The table below lists the elastic constant C44, longitudinal speed of sound, Poisson's ratio and transverse speed of sound of 9 elemental crystals, all calculated with PET-OMAD-S in UPET.

```
crystal  structure  C44 (GPa)  longitudinal speed of sound (km/s)  Poisson's ratio  transverse speed of sound (km/s)
C         P6_3/mmc      433.8                                17.5           0.0857                            11.787
Ir             fcc      293.4                                 5.7           0.2247                             3.382
Ru             fcc      237.5                                 6.9           0.2410                             4.038
Ge             R-3       41.1                                 4.3           0.2399                             2.493
Ta             bcc       29.5                                 3.5           0.4307                             1.230
Mg             fcc       23.1                                 5.9           0.3204                             3.047
Sn          P6/mmm       17.8                                 3.5           0.2838                             1.943
Pb             fcc       12.6                                 2.1           0.4029                             0.840
Sr             fcc       11.8                                 2.7           0.2674                             1.509
```

The elastic constant C44 ranges from 11.8 GPa for Sr up to 433.8 GPa for C. There is a general tendency for the longitudinal speed of sound to be higher where the elastic constant C44 is higher, with some exceptions. One exception is Ge compared with Mg: the elastic constant C44 of Ge is higher (41.1 GPa against 23.1 GPa), but its longitudinal speed of sound is lower, at 4.3 km/s against 5.9 km/s.